# Computed density of states near the Fermi level, mean nearest-neighbour distance and formation energy of crystals that contain titanium

We compute the density of states near the Fermi level, mean nearest-neighbour distance and formation energy of 6 crystals that contain titanium with MS0, using VASP, and collect the results in the table. The mean atomic mass does not come from the calculations but follows from the formula.

| crystal | mean atomic mass (u) | DOS within 0.2 eV of the Fermi level (states/eV per atom) | mean nearest-neighbour distance (Å) | formation energy (eV/atom) |
|---|---|---|---|---|
| TiMo3 (Fm-3m) | 83.9 | 0.8 | 2.72 | -0.107 |
| TiRu (CsCl type) | 74.5 | 0.2 | 2.66 | -0.887 |
| TiVGe (P4/nmm) | 57.1 | 0.5 | 2.56 | -0.666 |
| TiNiSi4 (R-3m) | 36.5 | 0.3 | 2.36 | -0.183 |
| Ti4CN3 (Cmmm) | 30.7 | 0.4 | 2.12 | -1.617 |
| TiVO4 (I-4m2) | 27.1 | 0.6 | 1.92 | -2.919 |

Across the table, the formation energy gives no clear guide to the density of states near the Fermi level.